Table of formation energy, volume per atom and density for crystals of four elements

For 10 crystals of four elements, the formation energy, volume per atom and density were calculated with r2SCAN+D3(BJ) in VASP 6.6.1 and collected in the table below. The column of mean atomic mass was derived from the chemical formula alone and was not calculated.

| crystal | formation energy (eV/atom) | volume per atom (Å³) | mean atomic mass (u) | density (g/cm³) |
|---|---|---|---|---|
| K2CdH2Br2 (P4/mmm) | -0.99 | 25.055 | 50.3 | 3.34 |
| Ti2TaReS8 (P2/m) | -1.18 | 19.008 | 59.9 | 5.24 |
| Rb2SeBr3Cl3 (R-3m) | -1.31 | 29.924 | 66.2 | 3.67 |
| Ga4TeSe2S (P3m1) | -0.61 | 25.191 | 74.6 | 4.91 |
| ScAsTeSe2 (R3m) | -0.82 | 24.781 | 81.1 | 5.43 |
| GaAsTeSe2 (R3m) | -0.19 | 24.244 | 86.0 | 5.89 |
| ScNbTe2Se2 (P-6m2) | -0.90 | 25.870 | 91.8 | 5.89 |
| NbWTeSe3 (P3m1) | -0.66 | 22.398 | 106.9 | 7.92 |
| W3SnTe4S4 (P3m1) | -0.34 | 22.730 | 109.1 | 7.97 |
| Pt2TeSeS2 (P3m1) | 0.05 | 20.665 | 110.1 | 8.85 |

At the two ends of the range of formation energy stood Pt2TeSeS2 with 0.05 eV/atom and Rb2SeBr3Cl3 with -1.31 eV/atom. In most pairs of crystals, the one with the higher formation energy also had the higher mean atomic mass. Not every pair followed it. Ga4TeSe2S had a higher formation energy than ScNbTe2Se2 (-0.61 eV/atom against -0.90 eV/atom), but a mean atomic mass of 74.6 u, which was lower than the 91.8 u of ScNbTe2Se2. Averaged over the 7 crystals that contain tellurium, the formation energy was -0.50 eV/atom. For the remaining crystals the mean was -1.16 eV/atom.